**Values of density, lattice parameter a, band gap and maximum zone-centre phonon frequency without LO shift for crystals of space group P6_3/mmc**

Below are 8 crystals of space group P6_3/mmc with their density, lattice parameter a, band gap and maximum zone-centre phonon frequency without LO shift. All values were calculated with HSE06+D3 using VASP.

| crystal | density (g/cm³) | a (Å) | band gap (eV) | max. phonon at Γ, no LO shift (cm⁻¹) |
|---|---|---|---|---|
| GaS | 3.846 | 3.5838 | 2.5 | 369.85 |
| AlS | 2.223 | 3.5473 | 2.5 | 509.86 |
| GaSe | 4.932 | 3.7577 | 2.0 | 311.58 |
| InS | 4.542 | 3.8722 | 1.8 | 299.05 |
| WS2 | 7.648 | 3.1435 | 1.7 | 460.19 |
| MoS2 | 5.024 | 3.1346 | 1.6 | 498.02 |
| WSe2 | 9.357 | 3.2665 | 1.5 | 323.03 |
| MoSe2 | 6.988 | 3.2632 | 1.4 | 372.98 |

- The lattice parameter a ranges from 3.1346 Å for MoS2 up to 3.8722 Å for InS.
- In most cases, the crystals with a higher maximum zone-centre phonon frequency without LO shift show a smaller lattice parameter a.
- Not every pair fits. The maximum zone-centre phonon frequency without LO shift of AlS is higher than that of WS2 (509.86 cm⁻¹ against 460.19 cm⁻¹), and still the lattice parameter a of AlS is larger (3.5473 Å against 3.1435 Å).
- Here the lattice parameter a rises steadily as one element moves down its group: AlS 3.5473 Å, GaS 3.5838 Å, InS 3.8722 Å.